For 9 crystals that contain bismuth, the table gives the band gap, effective hole mass and effective electron mass. The values come from calculations with LDA, carried out in VASP 6.6.1. The calculations start from structures relaxed with another method, r2SCAN. Unlike the other columns, the mean atomic mass requires no calculation beyond the formula.

```
crystal         structure  mean atomic mass (u)  band gap (eV)  hole mass (mₑ)  electron mass (mₑ)
NaMnBi             P4/nmm                    96            0.3             0.3                1.22
Mg2BiSb3O12          Cmm2                    45            0.6             1.5                0.26
SrTiBi2O6             R32                    65            0.6             0.6                0.84
ZrCoBi       half-Heusler                   120            1.0             1.2                1.63
K2BiSbO4               C2                    59            1.7             1.6                0.65
Cs2BiSbO4              C2                    83            2.2             3.7                0.90
NbBiO4             Cmc2_1                    61            2.2             1.5                0.82
BiBrO                Pnma                   102            2.6             1.2                0.57
LaAl2BiO6             R32                    50            2.7             1.8                0.31
```

Where the mean atomic mass is higher, the effective electron mass is usually larger too. One exception is BiBrO. Its mean atomic mass of 102 u exceeds the 65 u of SrTiBi2O6, but its effective electron mass (0.57 mₑ) is smaller than that of SrTiBi2O6 (0.84 mₑ). Among these crystals, ZrCoBi reaches the largest effective electron mass. The crystal with the smallest effective electron mass is Mg2BiSb3O12.